**Calculated mean nearest-neighbour distance and formation energy of crystals that contain niobium**

For 20 crystals that contain niobium we ran AM05 calculations in VASP. The table shows the resulting mean nearest-neighbour distance and formation energy.

```
crystal        structure  mean nearest-neighbour distance (Å)  formation energy (eV/atom)
NbAsSe4             Cmmm                               2.5691                       −0.23
NbRh              P4/mmm                               2.7649                       −0.43
Ta2NbCN2              Pm                               2.0816                       −0.89
Nb3W               Fm-3m                               2.7969                       −0.03
Nb5VSn2            P-4m2                               2.6726                       −0.19
TaNbTe8             P422                               2.8632                       −0.31
HfNb3             P4/mmm                               2.8529                        0.03
Nb3Sb              Pm-3n                               2.6906                       −0.36
Nb3W5              Im-3m                               2.7605                       −0.06
NbNiSi      half-Heusler                               2.4324                       −0.41
Nb2SbC          P6_3/mmc                               2.3833                       −0.46
Nb6AlGa             Pm-3                               2.6284                       −0.20
Nb3B2             P4/mbm                               2.2237                       −0.69
Nb2PC           P6_3/mmc                               2.3020                       −0.83
Nb2AlC          P6_3/mmc                               2.3450                       −0.55
TaNbW12             Cmmm                               2.7160                       −0.04
TaNb2C3            P-3m1                               2.2187                       −0.57
NbAl2CoNi2          Amm2                               2.4854                       −0.41
TaNbAsP               Cm                               2.5340                       −0.86
Nb2VSn              Ama2                               2.6188                       −0.16
```

Crystals with a larger mean nearest-neighbour distance tend to have a higher formation energy as well, though not in every case. The tendency does not hold for NbRh and Nb2VSn. The mean nearest-neighbour distance of NbRh is 2.7649 Å and that of Nb2VSn is 2.6188 Å, but the formation energy of NbRh (−0.43 eV/atom) is lower than that of Nb2VSn (−0.16 eV/atom). TaNbTe8 comes out on top in mean nearest-neighbour distance, at 2.8632 Å, while Ta2NbCN2 sits at the bottom with 2.0816 Å.